We use UPET 0.3.1 with PET-OMat-S to calculate the density and c-axis lattice thermal conductivity at 300 K of 12 crystals of space group P3m1. The table shows the results.

```
crystal      density (g/cm³)  c-axis lattice thermal conductivity at 300 K (W/(m K))
Al3AsP2                 2.77                                                      33
Al2Ga2AsP3              3.48                                                      35
Al5InN6                 4.03                                                      35
GaBPN                   4.33                                                      73
GaInP2                  4.33                                                      38
AlGa2SbAs2              4.71                                                      15
Al2InN3                 4.72                                                      39
SiGe2Sn3                4.97                                                      23
Cd3Se2S                 5.10                                                       6
ZnCd3Se4                5.27                                                       5
In2SbAs                 5.34                                                       8
Cd3HgTe2Se2             5.95                                                       1
```

The c-axis lattice thermal conductivity at 300 K ranges from 1 W/(m K) for Cd3HgTe2Se2 up to 73 W/(m K) for GaBPN. The density and the c-axis lattice thermal conductivity at 300 K mostly move in opposite directions: a higher density usually comes with a lower c-axis lattice thermal conductivity at 300 K.

Compared with Al3AsP2, Al2InN3 goes against the trend. It has a higher density, 4.72 g/cm³ instead of 2.77 g/cm³, and still its c-axis lattice thermal conductivity at 300 K of 39 W/(m K) is higher than the 33 W/(m K) of Al3AsP2. Averaged over the 3 crystals that contain nitrogen, the c-axis lattice thermal conductivity at 300 K is 49 W/(m K). For the remaining crystals, the mean is 18 W/(m K).